# Elastic constant C33, mean nearest-neighbour distance, Young's modulus and elastic constant C13 across crystals that contain zinc

The table lists the elastic constant C33, mean nearest-neighbour distance, Young's modulus and elastic constant C13 of 11 crystals that contain zinc. All values were calculated with LDA in VASP.

| crystal | structure | C33 (GPa) | mean nearest-neighbour distance (Å) | Young's modulus (GPa) | C13 (GPa) |
|---|---|---|---|---|---|
| ZnSe | P4/nmm | 24.14 | 2.4815 | 49 | 19 |
| Zn2CdTe3 | P3m1 | 93.92 | 2.6285 | 56 | 33 |
| Zn3Te2Se | P3m1 | 108.16 | 2.5068 | 70 | 35 |
| Zn2TeSe | P3m1 | 122.27 | 2.4655 | 71 | 36 |
| MgZnSe2 | P6_3mc | 102.28 | 2.4484 | 55 | 40 |
| ZnCdTe2 | P-4m2 | 68.30 | 2.6560 | 51 | 43 |
| Zn2CdSe3 | P3m1 | 118.87 | 2.4431 | 64 | 44 |
| Zn5TeS4 | I-4m2 | 102.82 | 2.3386 | 89 | 64 |
| MgZn2O3 | P3m1 | 242.12 | 1.9483 | 120 | 102 |
| ZnCdSn2O6 | R3 | 193.84 | 2.0460 | 136 | 106 |
| MgZnO2 | P3m1 | 185.04 | 1.9510 | 122 | 111 |

The highest elastic constant C13 belongs to MgZnO2 (111 GPa), the lowest elastic constant C13 to ZnSe (19 GPa). Where the elastic constant C13 is higher, the mean nearest-neighbour distance is usually smaller.

ZnCdTe2 and ZnSe are an exception. ZnCdTe2 has a higher elastic constant C13 than ZnSe (43 GPa and 19 GPa), but a larger mean nearest-neighbour distance (2.6560 Å and 2.4815 Å). Crystals that contain oxygen (3 of them) average 106 GPa in elastic constant C13, against 39 GPa for the remainder.